# Densities of states near the Fermi level across crystals that contain silver

The rows hold 6 crystals that contain silver. Their densities of states near the Fermi level are calculated values, obtained with PBE+D3(BJ) in VASP. Before these calculations, each structure was relaxed with PBEsol. Mean atomic mass comes from the formula alone, not from the calculations.

```
crystal   structure  DOS within 0.2 eV of the Fermi level (states/eV per atom)  mean atomic mass (u)
Ag4Te3         R-3m                                                       0.55                116.33
K2GaAgH6      Fm-3m                                                       0.10                 26.18
AgAsPI         Pmm2                                                       0.37                 85.17
InAgSe2      P4/nmm                                                       0.29                 95.16
InAg4         P-6m2                                                       0.25                109.26
Ag2F      CdI2 type                                                       0.12                 78.25
```

Ag4Te3 has the highest density of states near the Fermi level in the table, 0.55 states/eV per atom. K2GaAgH6 has the lowest density of states near the Fermi level, 0.10 states/eV per atom. Crystals with a higher mean atomic mass tend to have a higher density of states near the Fermi level. InAg4 and AgAsPI go against this. InAg4 has the higher mean atomic mass (109.26 u against 85.17 u) but the lower density of states near the Fermi level (0.25 states/eV per atom against 0.37 states/eV per atom).